Computed values for films with (11-20) faces: surface energy, density of states near the Fermi level and mean nearest-neighbour distance

Below, the surface energy, density of states near the Fermi level and mean nearest-neighbour distance of 13 films with (11-20) faces are shown. These values were obtained from PBE calculations in VASP.

```
crystal	crystal structure	film	surface energy (J/m²)	DOS within 0.2 eV of the Fermi level (states/eV per atom)	mean nearest-neighbour distance (Å)
VB2(11-20)	P6/mmm	6.0 Å	3.173	0.35	1.90
Co2PBr(11-20)	P-6m2	8.1 Å	0.487	0.81	2.23
Co2NiSi6(11-20)	P-3m1	5.7 Å	1.614	0.54	2.30
TiS(11-20)	WC type	11.4 Å	1.650	0.73	2.45
NiTe2(11-20)	CdI2 type	3.9 Å	0.380	0.73	2.48
ZnInNiSb(11-20)	P3m1	4.2 Å	0.698	0.87	2.52
Pt(11-20)	hcp	5.5 Å	1.781	1.84	2.55
IrRu(11-20)	R-3m	9.5 Å	2.934	1.30	2.63
Mn2BiSb(11-20)	P-6m2	8.4 Å	0.794	0.57	2.75
In2SbP(11-20)	R-3m	6.0 Å	0.480	0.68	2.75
PdBi(11-20)	NiAs type	8.6 Å	0.645	0.54	2.79
ZrTe(11-20)	WC type	11.4 Å	1.046	0.59	2.90
MgHf(11-20)	WC type	9.1 Å	1.271	0.81	2.95
```

Of all entries, the density of states near the Fermi level of Pt(11-20) is highest (1.84 states/eV per atom). That of VB2(11-20) is lowest (0.35 states/eV per atom). A clear link between mean nearest-neighbour distance and density of states near the Fermi level is not seen here. Compare ZnInNiSb(11-20) and Pt(11-20). Their mean nearest-neighbour distance is close (2.52 Å, 2.55 Å). Their density of states near the Fermi level clearly differs (0.87 states/eV per atom, 1.84 states/eV per atom).